The following table gives calculated values of mean nearest-neighbour distance, elastic constant C11 and Debye temperature for 13 crystals of space group P6_3mc. All calculations used PET-OMat-S and were run in UPET.

| crystal | mean nearest-neighbour distance (Å) | C11 (GPa) | elastic Debye temperature (K) |
|---|---|---|---|
| Si2PbC3 | 1.94 | 302.58 | 575.71 |
| ScGa2N3 | 1.99 | 263.71 | 536.98 |
| TaSiC2 | 1.97 | 342.35 | 466.83 |
| VGaC2 | 1.93 | 244.77 | 462.93 |
| TiRuWC | 2.27 | 412.03 | 436.92 |
| NbNiGe | 2.49 | 278.74 | 412.17 |
| HfNiGe | 2.51 | 262.67 | 367.02 |
| TaNiGe | 2.49 | 294.83 | 363.35 |
| ZnS | 2.36 | 119.13 | 357.88 |
| Ga4SbP3 | 2.43 | 122.30 | 352.54 |
| Ga4SbAs3 | 2.52 | 100.43 | 288.45 |
| Ga4SbN3 | 2.09 | 102.34 | 275.71 |
| CaAuSb | 2.90 | 114.87 | 197.75 |

A higher elastic constant C11 mostly goes with a higher Debye temperature in this table. An exception: TaNiGe has a higher elastic constant C11 than VGaC2 (294.83 GPa and 244.77 GPa), but the Debye temperature of TaNiGe, 363.35 K, is lower than that of VGaC2, 462.93 K. Split the table into the 4 crystals that contain antimony and the rest. The mean elastic constant C11 is 109.98 GPa for the first group and 280.09 GPa for the second.